For 11 crystals that contain indium, the Debye temperature, density and shear modulus given here were calculated with r2SCAN, using VASP 6.6.1.

```
crystal,structure,elastic Debye temperature (K),density (g/cm³),shear modulus (GPa)
In2AsP,P4/mmm,290.45,6.36,38.09
In4Sb3As,P-43m,207.82,5.57,22.68
Al2InSbAs2,P3m1,299.91,4.57,33.45
Ga5InAs6,P3m1,325.81,5.33,42.81
In4Sb3P,Pmm2,221.28,5.44,24.73
GaIn3N4,Pm-3m,536.75,8.14,112.24
Sc4InN5,I4/m,768.49,5.17,145.30
In2CdSnAsP3,Cm,282.41,4.96,31.74
Sc2AlInN4,P2/m,736.80,5.42,133.55
CaMgInAgSe4,I-4,164.79,4.28,9.72
InF3,R-3c,286.65,4.88,22.44
```

Of all entries, the Debye temperature is highest for Sc4InN5 and lowest for CaMgInAgSe4, the values being 768.49 K and 164.79 K respectively. A tendency can be seen for the Debye temperature to be higher in those crystals whose shear modulus is higher.

One departure from this pattern concerns In4Sb3P and InF3. The shear modulus of In4Sb3P is higher (24.73 GPa against 22.44 GPa), while its Debye temperature is lower (221.28 K against 286.65 K). Averaged over the 3 crystals that contain nitrogen, the Debye temperature is 680.68 K. For the others it is 259.89 K.